Calculated values of static permittivity, volume per atom and formation energy are given below for 8 crystals that contain selenium. All calculations were performed with PBEsol in the unnamed plane-wave code.

| crystal | structure | static relative permittivity | volume per atom (Å³) | formation energy (eV/atom) |
|---|---|---|---|---|
| Ca5MgSe6 | Cm | 6.6 | 32.869 | −1.630 |
| Al2CdSe4 | I-4 | 9.3 | 25.247 | −0.775 |
| Li2Ga2Se3S | C2 | 8.5 | 22.126 | −0.925 |
| Zn2SeS | P3m1 | 9.6 | 20.758 | −0.735 |
| Zn2SeS | Pmn2_1 | 9.5 | 20.735 | −0.737 |
| Mg6Se5S | P-62m | 15.4 | 19.833 | −1.285 |
| La2HSeSF | P3m1 | 16.7 | 18.940 | −2.343 |
| Sr2Cu2SeSF2 | P4mm | 13.1 | 16.916 | −2.092 |

Of the listed crystals, La2HSeSF has the highest static permittivity, at 16.7, and Ca5MgSe6 the lowest, at 6.6. Where the static permittivity is higher, the volume per atom is usually smaller. Not all crystals follow this pattern. For Al2CdSe4, the static permittivity is 9.3 and thus higher than the 8.5 of Li2Ga2Se3S, while the volume per atom of Al2CdSe4 (25.247 Å³) is larger than that of Li2Ga2Se3S (22.126 Å³).